## Computed values for films that contain oxygen: minimum direct gap and electron affinity

Using CP2K with LDA, the minimum direct gap and electron affinity were calculated for 10 films that contain oxygen, and the results are gathered in the table. The geometries were taken from an earlier relaxation carried out with PBE.

```
crystal	crystal structure	film	minimum direct gap (eV)	electron affinity (eV)
LaAlO3(100)	I4/mcm	10.8 Å	3.5	3.00
SnSiO4(110)	I4_1/amd	9.3 Å	1.5	6.76
Ag2O(111)	Pn-3m	8.3 Å	0.5	5.15
Al2O3(100)	Pbcn	14.2 Å	4.1	2.36
ZrTiPb2O6(010)	Amm2	12.0 Å	2.4	3.34
SiO2(010)	Cc	13.2 Å	1.6	5.21
Na4ZrCO6(100)	C2	9.3 Å	3.0	1.75
TiSnPb2O6(010)	Amm2	12.0 Å	2.0	3.76
MgGeO3(001)	C2/m	17.8 Å	2.2	5.08
ZrO2(010)	P2_1/c	5.2 Å	2.3	1.94
```

Broadly, crystals with a larger electron affinity tend to have a smaller minimum direct gap. Not every crystal follows this pattern. Compare LaAlO3(100) and ZrO2(010), whose electron affinity values are 3.00 eV and 1.94 eV, respectively. Although the electron affinity of LaAlO3(100) is larger, its minimum direct gap (3.5 eV) is larger than that of ZrO2(010) (2.3 eV).